Below are the surface energy and mean nearest-neighbour distance of 13 films that contain titanium. None of these numbers comes from experiment. They were all calculated in MACE at the MACE-MPA-0 level.

| crystal | crystal structure | film | surface energy (J/m²) | mean nearest-neighbour distance (Å) |
|---|---|---|---|---|
| Ti2Pd(101) | I4/mmm | 11.8 Å | 2.0 | 2.7024 |
| TiNbGe2(010) | Cmmm | 7.0 Å | 1.0 | 2.6307 |
| TiTaSi2Ge2(110) | F222 | 4.2 Å | 1.2 | 2.5442 |
| TiSi2(010) | Fddd | 4.1 Å | 2.0 | 2.5167 |
| TiCoSi(10-10) | P-62m | 20.9 Å | 2.7 | 2.4114 |
| TiNiSi2(100) | Pmn2_1 | 5.7 Å | 1.6 | 2.4050 |
| TiTaNbC3(010) | Imm2 | 6.6 Å | 2.0 | 2.1513 |
| TiNbN2(11-20) | P-6m2 | 8.9 Å | 2.3 | 2.0830 |
| ZrTi2NbN4(11-20) | R3m | 7.7 Å | 2.2 | 2.0816 |
| Ti2NbN3(010) | Immm | 8.6 Å | 1.2 | 2.0673 |
| TiNbB2(010) | Amm2 | 6.5 Å | 3.1 | 2.0532 |
| LiTi2O4(010) | Imm2 | 4.0 Å | 0.5 | 1.9088 |
| TiVO4(100) | Cmmm | 12.9 Å | 0.2 | 1.8696 |

Now compare mean nearest-neighbour distance and surface energy. In this table there is no clear relation between them. Ti2NbN3(010) and TiNbB2(010) have nearly equal mean nearest-neighbour distance, 2.0673 Å and 2.0532 Å. Yet for Ti2NbN3(010) the surface energy is 1.2 J/m², and for TiNbB2(010) it is 3.1 J/m².